The lattice parameter a, density and band gap of crystals of space group I4/mmm that contain nitrogen from calculation

Listed below are the lattice parameter a, density and band gap of 10 crystals of space group I4/mmm that contain nitrogen. All values were calculated with AM05 in SIESTA 5.4.2. Band gaps calculated with AM05 are usually smaller than measured ones.

```
crystal   a (Å)  density (g/cm³)  band gap (eV)
Li2CN2    3.789            1.448          3.937
Li2GeN2   3.815            2.517          1.243
Li2SiN2   3.754            1.621          0.855
YSc2InN4  4.655            5.807          0.570
YAl4N5    3.085            4.465          0.506
Hf3C2N    3.234           13.258          0.000
Zr2Nb2N3  4.500            7.731          0.000
YIn4N5    3.361            7.785          0.000
YSc4N5    3.234            4.729          0.000
YSc2N3    3.277            4.946          0.000
```

Crystals with a larger band gap tend to have a lower density. YSc2InN4 runs against this tendency: its band gap is larger than that of YSc4N5 (0.570 eV vs. 0.000 eV), but its density is higher (5.807 g/cm³ vs. 4.729 g/cm³). Going down the group in Li2CN2 3.937 eV, Li2SiN2 0.855 eV, Li2GeN2 1.243 eV, with only one element replaced, the band gap shows no consistent direction. The mean band gap is 2.012 eV for the 3 crystals that contain lithium and 0.154 eV for the others.